Using SevenNet with SevenNet-0, we calculated the formation energy, transverse speed of sound, longitudinal speed of sound and shear modulus for 13 crystals of space group C2/m. The table shows what came out.

```
crystal,formation energy (eV/atom),transverse speed of sound (km/s),longitudinal speed of sound (km/s),shear modulus (GPa)
Sc6InBiN8,-1.3230,4.11,7.5,102
Zr4Hf2C3N3,-1.3778,3.78,6.8,126
Zr3Hf2O10,-3.3899,3.54,6.8,98
Al2In2SiO8,-2.2537,3.53,6.8,62
Hf6TaNbC8,-0.9215,3.43,6.1,144
Cu4SiSnO8,-1.1605,2.46,5.6,35
HfTa2W4N7,-0.6593,2.29,5.1,80
Co2NiPt3,-0.0312,2.14,4.6,71
Fe3Ni4,-0.0052,2.13,3.9,39
Cu2AgPt,-0.0173,1.74,3.9,37
Zn6Te5Se,-0.2420,1.64,3.4,18
GaInSb2,0.0244,1.39,2.9,13
Pd3Sb4,-0.3935,1.15,3.4,11
```

GaInSb2 has the highest formation energy here, 0.0244 eV/atom, while Zr3Hf2O10 has the lowest formation energy, −3.3899 eV/atom. On the whole, the formation energy goes down as the longitudinal speed of sound goes up: where the longitudinal speed of sound is higher, the formation energy tends to be lower. The tendency does not hold everywhere. Compare Sc6InBiN8 and Zr3Hf2O10: the longitudinal speed of sound is 7.5 km/s for Sc6InBiN8 and 6.8 km/s for Zr3Hf2O10, while the formation energy is −1.3230 eV/atom for Sc6InBiN8 and −3.3899 eV/atom for Zr3Hf2O10, so the formation energy of Sc6InBiN8 is higher. A similar exception appears for Co2NiPt3 and Pd3Sb4. Here the longitudinal speed of sound of Co2NiPt3 is higher, 4.6 km/s against 3.4 km/s for Pd3Sb4, but the formation energy of Co2NiPt3 is higher: −0.0312 eV/atom compared with −0.3935 eV/atom. Taking only the 3 crystals that contain oxygen, we get a mean formation energy of −2.2680 eV/atom. The other crystals give −0.4946 eV/atom.